### Point defects in crystals that contain phosphorus and their substitution energy, maximum atomic spin moment and gap between filled and empty levels

For 6 point defects in crystals that contain phosphorus, we calculated the substitution energy, maximum atomic spin moment and gap between filled and empty levels with HSE06, running the unnamed code. Here is what came out.

```
crystal    crystal structure                      defect  substitution energy (eV)  max. spin moment of an atom (μB)  gap between filled and empty levels (eV)
CdSiP2                 I-42d  Bi-doped, cell of 40 atoms                     2.647                               0.2                                      0.11
Mg2InPN4              Pmn2_1  Ge-doped, cell of 64 atoms                     1.269                               0.1                                      0.71
CdGeP2                 I-42d  Nb-doped, cell of 32 atoms                     0.172                               0.6                                      0.84
Zn2PN3                Cmc2_1  Se-doped, cell of 36 atoms                     4.043                               0.1                                      1.13
CuPN2                  I-42d  Pt-doped, cell of 32 atoms                     2.661                               0.6                                      1.59
Na3InP2O8               C2/m   N-doped, cell of 42 atoms                     5.100                               0.6                                      2.80
```

Where the gap between filled and empty levels is larger, the substitution energy is usually higher too. A case that breaks the pattern is Nb-doped CdGeP2 next to Bi-doped CdSiP2. Its gap between filled and empty levels is larger, 0.84 eV compared with 0.11 eV, and still its substitution energy is lower, 0.172 eV compared with 2.647 eV.

All defects here are neutral. Their energies refer to atoms exchanged with the pure elements.